Band gaps across crystals that contain magnesium

Here are the band gaps of 7 crystals that contain magnesium, as obtained from G0W0@PBEsol calculations with VASP 6.6.1. These runs start from structures that had already been relaxed with HSE06. The mean atomic mass column needs no calculation, since it is fixed by the formula.

```json
[
  {"crystal": "Mg3ZnSe4 (P-43m)", "band gap (eV)": 3.5, "mean atomic mass (u)": 56.77},
  {"crystal": "Mg3ZnSe2S2 (Cmm2)", "band gap (eV)": 3.7, "mean atomic mass (u)": 45.04},
  {"crystal": "Mg3ZnSe2S2 (Pm)", "band gap (eV)": 3.6, "mean atomic mass (u)": 45.04},
  {"crystal": "MgZnSe2 (R3m)", "band gap (eV)": 2.7, "mean atomic mass (u)": 61.91},
  {"crystal": "Mg3ZnS4 (P-43m)", "band gap (eV)": 4.4, "mean atomic mass (u)": 33.32},
  {"crystal": "Mg2CdSeS2 (Cmc2_1)", "band gap (eV)": 3.5, "mean atomic mass (u)": 50.69},
  {"crystal": "Mg2ZnCdTe4 (Cm)", "band gap (eV)": 2.3, "mean atomic mass (u)": 92.10}
]
```

Mg2ZnCdTe4 sits at the low end with a band gap of 2.3 eV, and Mg3ZnS4 at the high end with 4.4 eV. There is a tendency for the band gap to be smaller where the mean atomic mass is higher. The 4 crystals that contain sulfur have a mean band gap of 3.8 eV, against 2.8 eV for the rest.